### Crystals of two elements compared by isotopically pure lattice thermal conductivity at 300 K, maximum zone-centre phonon frequency without LO shift and elastic constant C12

Values for isotopically pure lattice thermal conductivity at 300 K, maximum zone-centre phonon frequency without LO shift and elastic constant C12 of 10 crystals of two elements come from PET-MAD-S 1.6+D3(BJ) calculations run in UPET 0.3.1.

```
crystal    structure  lattice thermal conductivity at 300 K, single isotopes (W/(m K))  max. phonon at Γ, no LO shift (cm⁻¹)  C12 (GPa)
PdO2       CdI2 type                                                            161.56                                 557.6      95.43
AlP      zinc blende                                                            121.03                                 441.2      60.79
ZnO      zinc blende                                                             73.34                                 397.2     138.80
GaP         wurtzite                                                            118.19                                 370.4      53.84
AlAs     zinc blende                                                             90.76                                 359.2      52.57
InP         wurtzite                                                             66.43                                 328.8      52.17
AlSb     zinc blende                                                             43.59                                 310.5      40.82
InP      zinc blende                                                             71.26                                 297.3      54.38
ZnTe        wurtzite                                                             29.19                                 185.6      35.92
CdTe     zinc blende                                                              5.55                                 138.4      36.00
```

- PdO2 has the highest maximum zone-centre phonon frequency without LO shift (557.6 cm⁻¹), CdTe the lowest (138.4 cm⁻¹).
- Where the maximum zone-centre phonon frequency without LO shift is higher, the isotopically pure lattice thermal conductivity at 300 K is mostly higher as well.
- ZnO breaks the pattern relative to GaP, with a higher maximum zone-centre phonon frequency without LO shift (397.2 cm⁻¹ vs 370.4 cm⁻¹) but a lower isotopically pure lattice thermal conductivity at 300 K (73.34 W/(m K) vs 118.19 W/(m K)).
- Down the group, the maximum zone-centre phonon frequency without LO shift goes down step by step (AlP 441.2 cm⁻¹, AlAs 359.2 cm⁻¹, AlSb 310.5 cm⁻¹).